The following table contains the shear modulus, minimum optical phonon frequency and bulk modulus of 10 crystals of space group Immm that contain oxygen. All values are calculated, using MACE-MPA-0 in MACE.

| crystal | shear modulus (GPa) | min. optical phonon at Γ (cm⁻¹) | bulk modulus (GPa) |
|---|---|---|---|
| HfTiTa2O8 | 77 | 43 | 202.3 |
| Ir3SnO8 | 79 | 106 | 218.6 |
| Eu2MgO3 | 56 | -169 | 100.1 |
| Ca2ZnO3 | 41 | -121 | 117.2 |
| CrReO4 | 87 | 121 | 208.0 |
| Sr3Cd2O5 | 37 | -111 | 78.2 |
| ZnCd2O3 | 47 | -88 | 136.4 |
| Ir3SiO8 | 68 | 127 | 255.9 |
| HfV3O8 | 90 | -114 | 217.4 |
| Sc2TaNbO8 | 86 | -90 | 179.8 |

The minimum optical phonon frequency ranges from -169 cm⁻¹ for Eu2MgO3 to 127 cm⁻¹ for Ir3SiO8. There is a general tendency for the minimum optical phonon frequency to be higher in crystals whose bulk modulus is higher. Comparing HfV3O8 with ZnCd2O3 gives a counterexample. The bulk modulus is higher for HfV3O8 (217.4 GPa against 136.4 GPa), while the minimum optical phonon frequency is lower (-114 cm⁻¹ against -88 cm⁻¹).

In the table of phonon frequencies, a negative entry stands for an imaginary frequency, and any such entry means the structure is not stable as given.